# Crystals that contain manganese: Debye temperature, mean nearest-neighbour distance, longitudinal speed of sound and shear modulus

Calculations with SevenNet-0, carried out in SevenNet 0.13.0, yielded the Debye temperature, mean nearest-neighbour distance, longitudinal speed of sound and shear modulus of the 12 crystals that contain manganese shown in the table.

| crystal | structure | elastic Debye temperature (K) | mean nearest-neighbour distance (Å) | longitudinal speed of sound (km/s) | shear modulus (GPa) |
|---|---|---|---|---|---|
| MnPb3Te2Se2 | Pm | 151.8 | 2.8545 | 2.745 | 14.85 |
| MnAl3 | Cu3Au type | 292.9 | 2.7139 | 5.226 | 17.61 |
| ZrHfMn4 | P6_3mc | 214.0 | 2.5833 | 4.586 | 22.29 |
| KMnH3 | cubic perovskite | 415.8 | 2.0814 | 4.915 | 22.68 |
| MnPbSe2 | I4_1/amd | 219.9 | 2.8467 | 3.800 | 25.98 |
| Mn2ZnCoF8 | P2/m | 365.6 | 2.0835 | 5.475 | 27.03 |
| Na2V3MnO8 | R3 | 415.9 | 1.9603 | 5.980 | 30.53 |
| Mn3Ni2Pt3 | P4mm | 235.7 | 2.5357 | 4.499 | 36.74 |
| Mn3CdGe2 | P6/mmm | 313.0 | 2.5133 | 4.387 | 40.80 |
| ZrTiMn2O6 | R3 | 438.3 | 2.0318 | 6.300 | 42.93 |
| LiMn2InO4 | Pmm2 | 459.1 | 2.1899 | 5.887 | 52.01 |
| MnFeCoPt | Pmmm | 330.8 | 2.5765 | 4.873 | 63.70 |

With 2.8545 Å, the mean nearest-neighbour distance of MnPb3Te2Se2 is the largest in the table. That of Na2V3MnO8, 1.9603 Å, is the smallest. A general tendency is observed for the Debye temperature to fall as the mean nearest-neighbour distance rises. The tendency is not followed by LiMn2InO4 and KMnH3. Although the mean nearest-neighbour distance of LiMn2InO4 is larger (2.1899 Å against 2.0814 Å), its Debye temperature is higher than that of KMnH3 (459.1 K against 415.8 K).